# Crystals of space group Cmcm: maximum zone-centre phonon frequency without LO shift and band gap

The maximum zone-centre phonon frequency without LO shift and band gap in the following table were computed in the unnamed plane-wave code with PBE, for 16 crystals of space group Cmcm. I added the mean atomic mass for comparison. It comes from the formula, not from the calculations.

```
crystal	max. phonon at Γ, no LO shift (cm⁻¹)	band gap (eV)	mean atomic mass (u)
YAl2N3	761.10	1.8	30.82
Cu3Se2S	289.20	0.0	63.44
TaCuO3	807.65	1.6	58.50
Ni3Se2S	351.38	0.0	61.01
Au2GeP2	543.11	0.0	105.70
LiH2ClO	3380.31	5.4	12.08
Mo3B	571.22	0.0	74.67
C	1322.31	2.9	12.01
Ag2SiO3	1039.05	1.0	48.64
Na2FeO4	873.51	0.6	23.69
YGa2N3	714.60	0.7	45.06
SrAg2Hg	130.13	0.0	125.99
Si	517.69	0.5	28.09
CuSeO4	798.47	0.0	34.42
MgSeO4	916.59	3.0	27.88
TlPbI3	96.97	2.2	158.46
```

As a rule, a higher maximum zone-centre phonon frequency without LO shift goes with a lower mean atomic mass in this table, with some exceptions. TaCuO3 and Si go against this. The maximum zone-centre phonon frequency without LO shift of TaCuO3 is higher (807.65 cm⁻¹ against 517.69 cm⁻¹), but its mean atomic mass is higher than that of Si (58.50 u against 28.09 u). If you separate the 6 crystals that contain oxygen from the others, the mean maximum zone-centre phonon frequency without LO shift comes to 1302.60 cm⁻¹ for them and 529.77 cm⁻¹ for the rest. Of all the crystals here, LiH2ClO has the highest maximum zone-centre phonon frequency without LO shift (3380.31 cm⁻¹), while TlPbI3 has the lowest (96.97 cm⁻¹).